**Table of density of states near the Fermi level and maximum atomic spin moment for point defects in crystals that contain hafnium**

Here we compare 9 point defects in crystals that contain hafnium. We calculate their density of states near the Fermi level and maximum atomic spin moment with PBE, using VASP 6.6.1.

| crystal | crystal structure | defect | DOS within 0.4 eV of the Fermi level (states/eV per atom) | max. spin moment of an atom (μB) |
|---|---|---|---|---|
| HfCo2 | cubic Laves | Hf vacancy, cell of 23 atoms | 1.28 | 1.08 |
| HfFe2 | cubic Laves | Hf-on-Fe antisite, cell of 24 atoms | 0.85 | 1.85 |
| HfTaCr4N6 | P3m1 | Cr-on-Ta antisite, cell of 48 atoms | 0.55 | 2.00 |
| HfTi2CN2 | I4/mmm | V-doped, cell of 30 atoms | 0.37 | 0.86 |
| Hf2CrN3 | P-3m1 | 25% Zr | 0.32 | 2.10 |
| HfTi2WO8 | Cmm2 | Bi-doped, cell of 24 atoms | 0.32 | 0.67 |
| ZrHfCrN3 | P3m1 | H interstitial, cell of 25 atoms | 0.31 | 2.10 |
| HfMnBe24 | C2/m | Zn-doped, cell of 26 atoms | 0.21 | 2.43 |
| Hf2TiC3 | P-3m1 | Mn-doped, cell of 24 atoms | 0.17 | 2.49 |

Crystals with a larger maximum atomic spin moment mostly have a lower density of states near the Fermi level. The tendency fails for the Hf-on-Fe antisite in HfFe2 against Bi-doped HfTi2WO8: the maximum atomic spin moment of the Hf-on-Fe antisite in HfFe2 is larger (1.85 μB versus 0.67 μB), and still its density of states near the Fermi level is higher (0.85 states/eV per atom versus 0.32 states/eV per atom). Mn-doped Hf2TiC3 has the largest maximum atomic spin moment in the table, 2.49 μB, and Bi-doped HfTi2WO8 has the smallest maximum atomic spin moment, 0.67 μB. The mean maximum atomic spin moment comes to 1.34 μB for the 3 crystals that contain titanium, against 1.93 μB for the rest.